## Table of work function and mean nearest-neighbour distance for sheets that contain chlorine

This table covers 8 sheets that contain chlorine. Their work function and mean nearest-neighbour distance were calculated with PBE+D3(BJ) using VASP 6.6.1.

\begin{tabular}{lrrr}
\hline
crystal & form & work function (eV) & mean nearest-neighbour distance (Å) \\
\hline
Mg3CuCl8 & 2 layers & 6.8 & 2.4673 \\
RuCl2O & 3 layers & 5.7 & 2.1133 \\
VClO & 2 layers & 5.2 & 2.0817 \\
TiClO & single layer & 5.1 & 2.1333 \\
YCl & 2 layers & 4.8 & 2.7633 \\
Nb3Cl8 & 3 layers & 4.6 & 2.4734 \\
ZrCl & parallel, Cl over Cl & 3.8 & 2.6283 \\
Sc5Cl8 & single layer & 3.5 & 2.5438 \\
\hline
\end{tabular}

The work function and the mean nearest-neighbour distance mostly move in opposite directions in this table. Against the trend, Mg3CuCl8 combines a larger work function than VClO (6.8 eV versus 5.2 eV) with a larger mean nearest-neighbour distance (2.4673 Å versus 2.0817 Å). Between VClO, at 2.0817 Å, and YCl, at 2.7633 Å, lie all other mean nearest-neighbour distances of the table.